Here we look at 14 crystals of two elements. Their volume per atom, minimum direct gap and density were calculated in the unnamed code with r2SCAN+SOC, and the table below shows the results. Keep in mind that the mean atomic mass needs no calculation at all: the formula alone determines it.

| crystal | structure | volume per atom (Å³) | mean atomic mass (u) | minimum direct gap (eV) | density (g/cm³) |
|---|---|---|---|---|---|
| Al2O3 | R3m | 9.027 | 20 | 5.065 | 3.751 |
| HfO2 | P4_2/nmc | 11.085 | 70 | 5.344 | 10.511 |
| ZrO2 | P4_2/nmc | 11.297 | 41 | 4.705 | 6.037 |
| GeC | wurtzite | 11.902 | 42 | 3.288 | 5.904 |
| HfO2 | Pbca | 13.032 | 70 | 4.921 | 8.940 |
| ZrO2 | Pbca | 13.350 | 41 | 4.371 | 5.109 |
| Al2Ru | Fddd | 13.744 | 52 | 1.321 | 6.244 |
| SiO2 | P4_12_12 | 14.340 | 20 | 6.341 | 2.319 |
| FeSe2 | Pnnm | 16.458 | 71 | 1.307 | 7.190 |
| Li2Se | antifluorite | 17.869 | 31 | 3.977 | 2.876 |
| Si4Ge | C2/m | 20.619 | 37 | 1.109 | 2.979 |
| FeTe2 | Pnnm | 21.222 | 104 | 0.934 | 8.113 |
| Si4Sn | R3m | 22.814 | 46 | 0.468 | 3.364 |
| PbCl2 | Pnma | 26.812 | 93 | 3.702 | 5.741 |

On the whole, the volume per atom falls as the minimum direct gap rises: where the minimum direct gap is larger, the volume per atom is usually smaller. You can see an exception in SiO2 and ZrO2 (P4_2/nmc): SiO2 has the larger minimum direct gap of the two, 6.341 eV compared with 4.705 eV, and still its volume per atom (14.340 Å³) is larger than that of ZrO2 (P4_2/nmc) (11.297 Å³). Grouping the crystals gives the following means for the minimum direct gap: 5.125 eV for the 6 that contain oxygen, and 2.013 eV for the remainder. The minimum direct gap is largest for SiO2, at 6.341 eV, and smallest for Si4Sn, at 0.468 eV.